**Summary of change in volume per atom, density of states near the Fermi level and distance to the site's neighbours for point defects in crystals that contain oxygen**

All values in the table are calculated. They cover the change in volume per atom, density of states near the Fermi level and distance to the site's neighbours of 8 point defects in crystals that contain oxygen and come from r2SCAN+D3(BJ) runs in the unnamed plane-wave code.

```
crystal    crystal structure                     defect  change in volume (%)  DOS within 0.4 eV of the Fermi level (states/eV per atom)  mean distance to neighbours (Å)
BaSrTa2O6             P4/mmm  F-doped, cell of 40 atoms                  0.60                                                       0.26                             2.13
SnO                   P4/nmm                    12.5% N                 -2.86                                                       0.10                             2.16
Ba2IrO4               I4/mmm  F-doped, cell of 35 atoms                  0.81                                                       0.40                             2.26
CaCu2O3                 Pmmn  N-doped, cell of 48 atoms                  0.26                                                       0.27                             1.83
La2BiO2               I4/mmm  S-doped, cell of 25 atoms                  3.63                                                       0.18                             2.64
TaIrO4                Pmn2_1                   12.5% Sb                  1.45                                                       0.24                             2.24
CdSn5O6                 Pmm2                    8.33% N                  1.24                                                       0.08                             2.15
CsOs2O6                Fd-3m  N-doped, cell of 36 atoms                 -0.06                                                       0.51                             1.78
```

In most cases a crystal with a larger change in volume per atom also has a larger distance to the site's neighbours. One exception is F-doped BaSrTa2O6, whose change in volume per atom of 0.60 % is larger than the -2.86 % of SnO with 12.5% N, whilst its distance to the site's neighbours, 2.13 Å, is smaller than 2.16 Å.